This table holds calculated electron affinity and mean nearest-neighbour distance for 17 films with (11-20) faces. The method is PBE, and the program is VASP.

```
crystal,crystal structure,film,electron affinity (eV),mean nearest-neighbour distance (Å)
AlN(11-20),–,"8 Å, Al at the surface",3.0,1.848
Al2CO(11-20),P-6m2,6.9 Å,3.0,1.935
Zn2TeSe(11-20),R3m,4.2 Å,3.3,2.459
MgZn4S5(11-20),R3m,5.8 Å,3.4,2.307
In2AsP(11-20),R3m,4.3 Å,3.6,2.549
GaAlN2(11-20),–,"8 Å, Ga at the surface",3.6,1.872
GaInAsP(11-20),P3m1,4.1 Å,3.6,2.400
Al2Ga2SbAs3(11-20),R3m,4.2 Å,3.7,2.457
CdTe(11-20),wurtzite,9.3 Å,3.9,2.811
ScCuS2(11-20),P3m1,5.6 Å,4.0,2.315
CeAg2As2(11-20),P-3m1,8.7 Å,4.1,2.698
HgCdTe2(11-20),R3m,7.0 Å,4.1,2.822
Al2GaInN4(11-20),P3m1,8.1 Å,4.2,1.905
In3SbAsP(11-20),P3m1,6.6 Å,4.4,2.654
GaCuSeS(11-20),P3m1,5.9 Å,4.5,2.326
In2PN(11-20),P3m1,5.8 Å,4.6,2.237
AlGaAsN(11-20),R3m,5.4 Å,4.7,2.020
```

No clear link between the electron affinity and the mean nearest-neighbour distance shows up in these rows.